# Calculated static permittivity, density and electronic permittivity of crystals of space group Cmmm

The table below lists the static permittivity, density and electronic permittivity of 6 crystals of space group Cmmm, as calculated with PBE in VASP.

| crystal | static relative permittivity | density (g/cm³) | electronic relative permittivity |
|---|---|---|---|
| HfGeO4 | 22.0 | 7.7 | 4.7 |
| BiSbO4 | 23.7 | 7.4 | 6.4 |
| Ba4SnPbO8 | 27.6 | 6.8 | 4.7 |
| Ba2I2O | 14.8 | 5.0 | 4.2 |
| MgZnF4 | 6.6 | 3.9 | 2.2 |
| MgZnCl4 | 21.5 | 2.9 | 3.4 |

Among all entries, the density is highest for HfGeO4, with 7.7 g/cm³, and lowest for MgZnCl4, with 2.9 g/cm³. On the whole, electronic permittivity and density move in the same direction across the table, although individual crystals depart from this. One departure from the trend concerns BiSbO4 and HfGeO4. With an electronic permittivity of 6.4, BiSbO4 lies above HfGeO4 at 4.7, but its density, 7.4 g/cm³, is lower than that of HfGeO4, 7.7 g/cm³.

It is generally the case that PBE gives slightly larger volumes than measured, and hence slightly low densities.